Calculated volume per atom and formation energy of crystals of three elements

UPET 0.3.1 calculations at the PET-OMAD-S level were carried out for 12 crystals of three elements, and the resulting volume per atom and formation energy are tabulated below. Mean atomic masses are obtained from the formulas alone and were not calculated.

```
crystal            volume per atom (Å³)  formation energy (eV/atom)  mean atomic mass (u)
AgBiTe2 (P4/mmm)                 28.522                       −0.04                143.01
SrSnP (P4/nmm)                   27.720                       −0.77                 79.10
In2SiS (R3m)                     27.141                       −0.09                 72.45
SnPb3S4 (Cmmm)                   25.190                       −0.53                108.57
Ag3PdSn4 (P2/m)                  21.722                       −0.13                113.11
VPbS2 (P6_3/mmc)                 19.405                       −0.84                 80.57
ZrAgSi2 (P4/nmm)                 16.503                       −0.47                 63.82
Nb2AsP (Pc)                      16.396                       −0.90                 72.93
ZrHfSi4 (Amm2)                   16.098                       −0.72                 63.68
TiZnPd2 (Heusler)                14.444                       −0.60                 81.52
Nb3CN2 (Amm2)                    11.505                       −0.94                 53.12
HfSi2N4 (R3m)                    10.019                       −1.11                 41.53
```

Among the crystals listed, AgBiTe2 has the highest formation energy, at −0.04 eV/atom, and HfSi2N4 the lowest, at −1.11 eV/atom. The volume per atom is mostly larger where the formation energy is higher. Against this trend, the volume per atom of ZrAgSi2 (16.503 Å³) is smaller than that of SrSnP (27.720 Å³), even though the formation energy of ZrAgSi2 (−0.47 eV/atom) is higher than that of SrSnP (−0.77 eV/atom).